### Table of crystals that contain gallium with their Poisson's ratio, longitudinal speed of sound and bulk modulus

Here we compare 10 crystals that contain gallium by their Poisson's ratio, longitudinal speed of sound and bulk modulus. All values come from calculations with PBEsol in GPAW 26.7.0.

| crystal | structure | Poisson's ratio | longitudinal speed of sound (km/s) | bulk modulus (GPa) |
|---|---|---|---|---|
| Ba2AlGaSi2H2 | Cm | 0.1917 | 4.953 | 53.0 |
| GaB3As4 | Pmm2 | 0.1925 | 6.666 | 116.4 |
| ZnAlGaSe4 | I-4 | 0.2488 | 4.002 | 42.7 |
| Ga5BAs6 | P3m1 | 0.2595 | 5.081 | 76.3 |
| AlGa2As3 | Cmc2_1 | 0.2643 | 5.143 | 71.3 |
| Ga2CdSnAs4 | I-42m | 0.2859 | 4.346 | 62.2 |
| GaCu2BSe4 | I-4 | 0.3043 | 4.864 | 84.2 |
| LiGaSe2 | I-42d | 0.3170 | 3.829 | 39.4 |
| Ga4Ag2As2SeS3 | C2 | 0.3436 | 4.551 | 72.4 |
| GaInS3 | R3c | 0.3584 | 5.124 | 87.3 |

In most cases, a crystal with a higher longitudinal speed of sound also shows a higher bulk modulus. AlGa2As3 runs against this tendency: its longitudinal speed of sound is higher than that of GaCu2BSe4 (5.143 km/s against 4.864 km/s), yet its bulk modulus is lower (71.3 GPa against 84.2 GPa). Ba2AlGaSi2H2 and Ga4Ag2As2SeS3 also break the tendency: Ba2AlGaSi2H2 has the higher longitudinal speed of sound, 4.953 km/s against 4.551 km/s, but its bulk modulus of 53.0 GPa is lower than the 72.4 GPa of Ga4Ag2As2SeS3. The 3 crystals that contain boron have a mean longitudinal speed of sound of 5.537 km/s, the others a mean of 4.564 km/s.